# Summary of electron affinity, minimum direct gap and ionisation energy for films that contain antimony

The table below lists the electron affinity, minimum direct gap and ionisation energy of 17 films that contain antimony, as calculated with LDA in CP2K. Structural relaxation was carried out in advance with PBEsol, not with the method used for the values reported here.

```
crystal,crystal structure,film,electron affinity (eV),minimum direct gap (eV),ionisation energy (eV)
K3Sb(0001),P6_3/mmc,10.7 Å,2.1,0.57,2.6
Ca2SbCl(11-20),P3m1,11.4 Å,3.0,1.12,4.1
NaSbTe2(11-20),R-3m,4.4 Å,3.4,1.51,4.6
Tl2BiSbSe4(010),C2/m,4.2 Å,3.6,1.46,5.0
GaBSbN(11-20),R3m,3.5 Å,3.6,1.61,5.1
CaAgSb(010),Pnma,4.6 Å,3.7,0.48,4.2
AlGa2SbAs2(11-20),P3m1,4.1 Å,3.8,1.67,5.3
Al3In2Sb5(11-20),R3m,4.5 Å,3.9,1.41,5.2
InSb(11-20),wurtzite,9.2 Å,3.9,1.04,4.9
GaInSbP(11-20),P3m1,8.4 Å,4.0,1.16,5.1
GaSb(10-10),wurtzite,7.5 Å,4.2,0.63,4.7
GaAlSb2(11-20),R3m,8.7 Å,4.2,1.00,4.9
PbSbAsO6(11-20),P312,5.1 Å,4.3,2.81,6.9
In3Sb2P(010),Imm2,13.4 Å,4.4,0.28,4.7
Si4SbN3O2(110),–,"9 Å, Sb at the surface",4.4,1.73,5.1
AlInSbAs(11-20),P3m1,6.5 Å,4.5,1.03,5.2
Al7Sb2As5(110),–,"14 Å, Sb at the surface",4.6,1.03,4.9
```

Of the crystals in the table, PbSbAsO6(11-20) has the highest ionisation energy, at 6.9 eV, and K3Sb(0001) has the lowest, at 2.6 eV. As a rule, though not without exceptions, the crystals with the higher ionisation energy are also those with the larger minimum direct gap. The tendency is not followed by AlInSbAs(11-20) and NaSbTe2(11-20). Here AlInSbAs(11-20) has the higher ionisation energy, 5.2 eV compared with 4.6 eV, while its minimum direct gap of 1.03 eV is smaller than the value of 1.51 eV for NaSbTe2(11-20). A mean ionisation energy of 5.6 eV is obtained for the 4 crystals that contain arsenic, against 4.6 eV for all others.